### The mean nearest-neighbour distance and formation energy of crystals that contain tungsten, calculated

For 7 crystals that contain tungsten, the table shows mean nearest-neighbour distance and formation energy. These are results of r2SCAN calculations run in the unnamed plane-wave code. Mean atomic mass is not a calculated result. It follows from the formula.

```
crystal          mean atomic mass (u)  mean nearest-neighbour distance (Å)  formation energy (eV/atom)
NbW3O8 (Cm)                     64.37                                 1.94                       -2.08
BaWO4 (I4_1/a)                  64.19                                 1.94                       -2.88
Ti6WMoC2N2 (C2)                 51.59                                 2.04                       -0.92
VWC2 (Pmm2)                     64.70                                 2.15                       -0.17
BaW2Se6 (C2/m)                 108.76                                 2.55                       -0.75
Co3Ru3WMo (Pm)                  94.97                                 2.56                        0.04
TiIrRuW (P4mm)                 131.25                                 2.57                       -0.23
```

At the top of the range in formation energy stands Co3Ru3WMo, with 0.04 eV/atom. At the bottom stands BaWO4, with -2.88 eV/atom. The mean nearest-neighbour distance and the formation energy broadly rise together in this table. One exception: BaW2Se6 has a larger mean nearest-neighbour distance than VWC2, 2.55 Å against 2.15 Å, but a lower formation energy, -0.75 eV/atom against -0.17 eV/atom.